This entry collects maximum atomic spin moments for 11 crystals that contain tantalum. The values come from revPBE calculations carried out in GPAW 26.7.0. The crystal structures were relaxed beforehand with PBE. Unlike the other columns, the mean atomic mass is fixed by the formula and was not calculated.

```
crystal	structure	mean atomic mass (u)	max. spin moment of an atom (μB)
TaVSe5	I4mm	90	0.909
TaOsBi2O8	I-4	76	0.492
Ta3VS10	P4mm	65	0.925
Ta4Co2WMo	P4/mmm	140	1.109
Ba2TaFeO6	P4/mmm	61	3.552
Ta2CoMo	Heusler	129	1.003
Ba2TaRuO6	P4/mmm	65	0.754
TaFePb2O6	Fm-3m	75	4.009
TaMn	Pmmn	118	2.545
Ba2TaMnO6	P4/mmm	61	3.620
TaOsSb2O8	I-4	62	0.341
```

Of the crystals listed, TaFePb2O6 has the largest maximum atomic spin moment (4.009 μB) and TaOsSb2O8 the smallest (0.341 μB). In this table there is no clear relation between the maximum atomic spin moment and the mean atomic mass. Crystals that contain barium, of which there are 3, have a mean maximum atomic spin moment of 2.642 μB. The rest average 1.417 μB.